### A survey of density of states near the Fermi level and change in volume per atom in point defects in crystals that contain zirconium

For 6 point defects in crystals that contain zirconium, we collect here the density of states near the Fermi level and change in volume per atom as calculated with HISS using the unnamed plane-wave code.

```
crystal   crystal structure                      defect  DOS within 0.4 eV of the Fermi level (states/eV per atom)  change in volume (%)
Zr5Te4                 I4/m  Cl-doped, cell of 27 atoms                                                      0.477                  −1.5
YZrN2                  R-3m  Ti-doped, cell of 28 atoms                                                      0.188                  −1.4
Zr5Ge3             P6_3/mcm  Ta-doped, cell of 32 atoms                                                      0.396                  −0.9
Zr5Si3             P6_3/mcm  Ga-doped, cell of 32 atoms                                                      0.352                   0.5
Sc9ZrIn2             P4/mmm   Y-doped, cell of 24 atoms                                                      0.940                   1.3
Zr3InN2            P6_3/mmc   S-doped, cell of 36 atoms                                                      0.321                   2.2
```

Within this table, the change in volume per atom and the density of states near the Fermi level show no clear relation to each other. At one end of the range sits S-doped Zr3InN2, with a change in volume per atom of 2.2 %. At the other end is Cl-doped Zr5Te4, with −1.5 %.